We compute the maximum shift of a host atom, outward shift of the neighbours and defect formation energy of 11 point defects in crystals that contain rhodium with SevenNet-0, using SevenNet, and collect the results in the table.

| crystal | crystal structure | defect | max. shift of a host atom (Å) | mean outward shift of neighbours (Å) | defect formation energy (eV) |
|---|---|---|---|---|---|
| RhRu | R-3m | Rh-on-Ru antisite, cell of 32 atoms | 0.021 | 0.00 | 0.117 |
| RhRu3 | P-6m2 | Ru-on-Rh antisite, cell of 36 atoms | 0.065 | -0.01 | -0.200 |
| Rh2O3 | R-3c | Rh vacancy, cell of 39 atoms | 0.191 | 0.18 | 0.859 |
| RhIrO4 | Cmmm | O vacancy (next to 2 Ir and 1 Rh), cell of 23 atoms | 0.177 | 0.12 | 2.662 |
| Ga2Rh5As | Pbam | Rh vacancy (next to 2 As, 4 Ga and 8 Rh), cell of 31 atoms | 0.212 | -0.02 | 0.860 |
| NaRhO2 | R-3m | Na vacancy, cell of 27 atoms | 0.067 | 0.06 | 1.898 |
| Al2Rh | P4/mmm | Rh vacancy, cell of 23 atoms | 0.064 | -0.05 | -0.077 |
| ThGaRh | P-62m | Th-on-Rh antisite (next to 3 Ga and 6 Th), cell of 27 atoms | 0.209 | 0.12 | 3.525 |
| RhO2 | P4_2/mnm | Rh vacancy, cell of 23 atoms | 0.125 | 0.10 | 2.359 |
| Al4CuRh | I422 | Rh vacancy, cell of 23 atoms | 0.220 | -0.05 | 2.835 |
| ZnCdRh4O8 | F-43m | O vacancy (next to 1 Cd and 3 Rh), cell of 27 atoms | 0.537 | -0.18 | 2.623 |

The O vacancy in ZnCdRh4O8 shows the largest maximum shift of a host atom in the table (0.537 Å), while the Rh-on-Ru antisite in RhRu shows the smallest (0.021 Å). Where the defect formation energy is higher, the maximum shift of a host atom is usually larger too. One exception involves the O vacancy in RhIrO4 and the Rh vacancy in Ga2Rh5As. The defect formation energy of the O vacancy in RhIrO4 is higher (2.662 eV against 0.860 eV), but its maximum shift of a host atom is smaller (0.177 Å against 0.212 Å). The O vacancy in RhIrO4 and the O vacancy in ZnCdRh4O8 have nearly the same defect formation energy (2.662 eV and 2.623 eV) but clearly different values of the maximum shift of a host atom (0.177 Å and 0.537 Å).

Defect energies refer to neutral defects, with atoms exchanged with the pure elements.